### Computed minimum direct gaps of crystals that contain aluminium

For 9 crystals that contain aluminium, minimum direct gaps were calculated with LDA in Quantum ESPRESSO 7.5 and are given in the table. These calculations used structures relaxed previously with r2SCAN. The mean atomic mass needed no calculation beyond the formula.

| crystal | minimum direct gap (eV) | mean atomic mass (u) |
|---|---|---|
| ZnAlSbTe (R3m) | 0.956 | 85.4 |
| AlInCd2O5 (P6_3/mmc) | 0.212 | 49.6 |
| ScAlCd4O7 (P6_3/mmc) | 0.483 | 48.7 |
| AlBAs2 (R3m) | 0.580 | 46.9 |
| LaYAl2O6 (I-42m) | 3.567 | 37.8 |
| AlBP2 (R3m) | 1.505 | 24.9 |
| ScAlO3 (R3m) | 4.268 | 24.0 |
| Al2CO (P-6m2) | 1.811 | 20.5 |
| AlBN2 (R3m) | 3.946 | 16.5 |

On the whole, a larger minimum direct gap went with a lower mean atomic mass in this table. Against this tendency, ZnAlSbTe had a larger minimum direct gap than ScAlCd4O7 (0.956 eV and 0.483 eV) but a higher mean atomic mass (85.4 u and 48.7 u).